## Table of lattice parameters a for crystals of space group P-4m2 that contain lead

I calculated the lattice parameters a of 6 crystals of space group P-4m2 that contain lead with r2SCAN+rVV10, using VASP 6.6.1, and put the results in the table below. The average atomic mass is fixed by the formula, so it doesn't depend on the calculations.

| crystal | a (Å) | mean atomic mass (u) |
|---|---|---|
| HgPbTe2 | 4.7577 | 165.7 |
| GeSnPb2 | 4.6189 | 151.4 |
| HgPbSe2 | 4.5324 | 141.4 |
| HgPbS2 | 4.3739 | 118.0 |
| SiGe2Pb | 4.1499 | 95.1 |
| SiPbC2 | 3.3674 | 64.8 |

I get the largest lattice parameter a for HgPbTe2, 4.7577 Å, and the smallest lattice parameter a for SiPbC2, 3.3674 Å. Every crystal keeps its place whether I rank them by lattice parameter a or by mean atomic mass.